Films that contain oxygen: calculated surface energy, density of states near the Fermi level and maximum atomic spin moment

Using VASP at the r2SCAN level, the surface energy, density of states near the Fermi level and maximum atomic spin moment were computed for 8 films that contain oxygen, and the table below reports them.

\begin{tabular}{lrrrrr}
\hline
crystal & crystal structure & film & surface energy (J/m²) & DOS within 0.2 eV of the Fermi level (states/eV per atom) & max. spin moment of an atom (μB) \\
\hline
LiFeO2(001) & I4\_1/amd & 6.1 Å & 0.9 & 0.24 & 4.1 \\
CrAg2O2(10-10) & P-3m1 & 5.0 Å & 1.2 & 0.30 & 2.7 \\
CrO2(100) & P4\_2/mnm & 11.0 Å & 1.3 & 0.31 & 2.4 \\
Sr2CrO4(001) & I4/mmm & 18.8 Å & 0.7 & 0.44 & 2.0 \\
VO2(101) & P4\_2/mnm & 11.9 Å & 1.0 & 0.32 & 1.4 \\
TiRuO4(010) & Cmmm & 6.6 Å & 0.7 & 0.07 & 1.4 \\
HfVO4(010) & Cmmm & 9.9 Å & 1.0 & 0.21 & 1.3 \\
Sr2VO4(001) & I4/mmm & 12.6 Å & 0.7 & 0.32 & 1.0 \\
\hline
\end{tabular}

Within this set of crystals, the density of states near the Fermi level does not depend on the surface energy in any evident manner. A mean density of states near the Fermi level of 0.35 states/eV per atom is found for the 3 crystals that contain chromium, and one of 0.23 states/eV per atom for the remaining crystals.